Using GPAW with PBEsol, I obtained formation energy, maximum zone-centre phonon frequency without LO shift and minimum optical phonon frequency for 7 crystals of space group C2/m. These are listed in the table.

| crystal | formation energy (eV/atom) | max. phonon at Γ, no LO shift (cm⁻¹) | min. optical phonon at Γ (cm⁻¹) |
|---|---|---|---|
| SrCa3O4 | -2.94 | 466.80 | 141.2 |
| RbK5Br6 | -1.86 | 138.45 | 54.3 |
| Na5Br2Cl3 | -1.78 | 185.30 | 68.7 |
| TaAsP | -0.64 | 379.00 | 131.8 |
| Pb6SeS5 | -0.55 | 219.69 | 38.4 |
| SrAl2Ga2 | -0.33 | 390.99 | 48.0 |
| SiGePb | 0.24 | 405.63 | 33.3 |

The highest formation energy in the table belongs to SiGePb (0.24 eV/atom), the lowest to SrCa3O4 (-2.94 eV/atom). The formation energy and the minimum optical phonon frequency tend to move in opposite directions: a higher formation energy usually comes with a lower minimum optical phonon frequency. This does not hold for TaAsP and RbK5Br6. Although TaAsP has the higher formation energy (-0.64 eV/atom against -1.86 eV/atom), its minimum optical phonon frequency of 131.8 cm⁻¹ is higher than that of RbK5Br6, 54.3 cm⁻¹.